Crystals of three elements: calculated density and bulk modulus

Using LAMMPS at the EAM level, I obtained the density and bulk modulus for 14 crystals of three elements, as tabulated below.

| crystal | density (g/cm³) | bulk modulus (GPa) |
|---|---|---|
| AlCo2Cu (P3m1) | 7.0 | 90 |
| FeNi2Cu (P2/m) | 8.7 | 144 |
| CoNi2Cu (Pmm2) | 8.9 | 168 |
| ZrCu2Pd (P4/mmm) | 9.0 | 141 |
| FeNi2Pd (R3m) | 9.5 | 147 |
| FeCoPd2 (Cmmm) | 10.3 | 187 |
| TiTaMo10 (I4/mmm) | 10.4 | 242 |
| CoNi3Pd4 (R3m) | 10.4 | 165 |
| Fe7Pd6Pt (P4/mmm) | 10.9 | 179 |
| Co3AgW2 (R-3m) | 12.9 | 223 |
| Fe2PdPt (C2/m) | 13.3 | 189 |
| Co3Cu2Pt3 (R3m) | 14.4 | 183 |
| TaAgW3 (Cm) | 16.5 | 225 |
| CoNiPt2 (I4/mmm) | 16.5 | 223 |

TiTaMo10 shows the highest bulk modulus in the table, 242 GPa, while AlCo2Cu shows the lowest, 90 GPa. In general, the bulk modulus is higher where the density is higher, although the trend is not strict. An exception is found for Co3Cu2Pt3 and TiTaMo10: the density of Co3Cu2Pt3 is higher (14.4 g/cm³ against 10.4 g/cm³), yet its bulk modulus is lower (183 GPa against 242 GPa). The 5 crystals that contain copper have a mean bulk modulus of 145 GPa, against 198 GPa for the rest.